Crystals with the half-Heusler structure: Fermi velocity and density of states near the Fermi level

For 9 crystals with the half-Heusler structure we calculated the Fermi velocity and density of states near the Fermi level with LDA (VWN) in FLEUR MaX-R8.1, and the table collects those values. The structures weren't relaxed again. They had been relaxed with PBEsol before. You get the mean atomic mass straight from the formula, so it isn't a calculated result.

| crystal | mean Fermi velocity (×10⁵ m/s) | DOS within 0.2 eV of the Fermi level (states/eV per atom) | mean atomic mass (u) |
|---|---|---|---|
| CdAuSb | 9.16 | 0.29 | 143.7 |
| ZnGaAu | 11.95 | 0.34 | 110.7 |
| LiSnBi | 5.95 | 0.35 | 111.5 |
| LiGaAu | 8.67 | 0.43 | 91.2 |
| NiPdSi | 6.95 | 0.58 | 64.4 |
| TaNiSi | 3.83 | 0.73 | 89.2 |
| TaPtSi | 2.62 | 1.18 | 134.7 |
| VNiSi | 1.45 | 1.39 | 45.9 |
| NiReBi | 1.61 | 1.93 | 151.3 |

There's a tendency here in the other direction. Where the Fermi velocity is higher, the density of states near the Fermi level is usually lower. If you compare ZnGaAu with CdAuSb, it goes against the trend. ZnGaAu has the higher Fermi velocity (11.95 ×10⁵ m/s against 9.16 ×10⁵ m/s), and still its density of states near the Fermi level (0.34 states/eV per atom) is higher than that of CdAuSb (0.29 states/eV per atom). Among these crystals, ZnGaAu has the highest Fermi velocity, 11.95 ×10⁵ m/s, while VNiSi has the lowest, 1.45 ×10⁵ m/s.